**Minimum direct gap and volume per atom of crystals of four elements**

Calculated minimum direct gap and volume per atom of 10 crystals of four elements (PBEsol, GPAW 26.7.0). The formula alone gives the mean atomic mass. It is not a calculated result.

| crystal | minimum direct gap (eV) | volume per atom (Å³) | mean atomic mass (u) |
|---|---|---|---|
| GaInAsP (Pmm2) | 0.27 | 24.1 | 72.6 |
| ZnCdSnO3 (Pmm2) | 0.74 | 17.0 | 57.4 |
| HgPb4SeS4 (Cm) | 0.78 | 25.9 | 123.7 |
| Rb2CaHfSe4 (C2/m) | 0.98 | 28.4 | 88.2 |
| TiAl2PbO6 (P4/mmm) | 1.00 | 10.0 | 40.5 |
| Mg2Zn2Te3Se (Fmm2) | 1.45 | 28.8 | 80.1 |
| Na4ZnCdS4 (I222) | 2.00 | 22.1 | 39.8 |
| Ca3SbPO8 (R3m) | 3.23 | 12.9 | 30.8 |
| CsNaSeO4 (P-3m1) | 3.53 | 17.9 | 42.7 |
| CsCNO (Pnma) | 4.50 | 23.4 | 43.7 |

- Of all entries, Mg2Zn2Te3Se has the largest volume per atom and TiAl2PbO6 the smallest volume per atom, at 28.8 Å³ and 10.0 Å³.
- Mean atomic mass and volume per atom tend to rise together.
- Compared with Na4ZnCdS4, ZnCdSnO3 has the higher mean atomic mass (57.4 u against 39.8 u), yet its volume per atom of 17.0 Å³ is smaller than the 22.1 Å³ of Na4ZnCdS4.
- TiAl2PbO6 and Na4ZnCdS4 have nearly the same mean atomic mass (40.5 u and 39.8 u) but a clearly different volume per atom (10.0 Å³ and 22.1 Å³).
- Averaged over the 5 crystals that contain oxygen, the volume per atom is 16.2 Å³. Over the others it is 25.9 Å³.